Crystals of space group I-42m and their band gap, density and mean nearest-neighbour distance

Below you'll find band gap, density and mean nearest-neighbour distance for 12 crystals of space group I-42m. These are calculated values. I used the unnamed code with r2SCAN. The mean atomic mass only depends on the formula. It isn't one of the calculated values.

| crystal | band gap (eV) | mean atomic mass (u) | density (g/cm³) | mean nearest-neighbour distance (Å) |
|---|---|---|---|---|
| Cu2HgSnTe4 | 0.000 | 120 | 6.6 | 2.64 |
| Mo3P | 0.000 | 80 | 9.2 | 2.47 |
| Hf3NbO8 | 0.000 | 63 | 9.5 | 2.03 |
| In4GeSb2S | 0.000 | 101 | 5.3 | 2.69 |
| Cu2AgAsSe4 | 0.000 | 78 | 5.7 | 2.43 |
| Cu2AgSbSe4 | 0.000 | 84 | 5.8 | 2.46 |
| Li2HgPbTe4 | 0.230 | 117 | 5.7 | 2.77 |
| Cu2AgPSe4 | 0.530 | 73 | 5.6 | 2.35 |
| KGe2BiO6 | 1.690 | 49 | 7.5 | 2.03 |
| Be3CoO4 | 1.726 | 19 | 3.9 | 1.69 |
| Al3InP4 | 2.015 | 40 | 3.1 | 2.39 |
| LaLuY2O6 | 3.324 | 59 | 6.6 | 2.24 |

Mean nearest-neighbour distance and mean atomic mass tend to go together. Where the mean nearest-neighbour distance is larger, the mean atomic mass is usually higher too. Al3InP4 and Hf3NbO8 go against this. Al3InP4 has the larger mean nearest-neighbour distance of the two (2.39 Å against 2.03 Å), but its mean atomic mass is lower: 40 u against 63 u. Look at Cu2AgPSe4 2.35 Å, Cu2AgAsSe4 2.43 Å, Cu2AgSbSe4 2.46 Å. One element goes down its group, and the mean nearest-neighbour distance goes up every time.